The table lists 8 single layers together with their mean nearest-neighbour distance and effective hole mass. All values were calculated with r2SCAN+D4 in VASP 6.6.1.

\begin{tabular}{lrr}
\hline
crystal & mean nearest-neighbour distance (Å) & hole mass (mₑ) \\
\hline
GaInS2 & 2.430 & 3.494 \\
Sb2AsPSe8 & 2.316 & 0.154 \\
Rb2O & 2.753 & 3.149 \\
GaSe & 2.447 & 2.903 \\
Cs2O & 2.855 & 4.894 \\
BiTeI & 3.119 & 0.748 \\
BiSbTe3 & 3.056 & 0.419 \\
Sb2TeSe2 & 2.872 & 0.641 \\
\hline
\end{tabular}

The largest effective hole mass in this set belongs to Cs2O, and the smallest effective hole mass belongs to Sb2AsPSe8. Their values are 4.894 mₑ and 0.154 mₑ. Put the effective hole mass column next to the mean nearest-neighbour distance column and no pattern appears. In this set there is no clear link between them. Averaged over the 3 crystals that contain antimony, the effective hole mass is 0.405 mₑ. Averaged over all other crystals, it is 3.038 mₑ.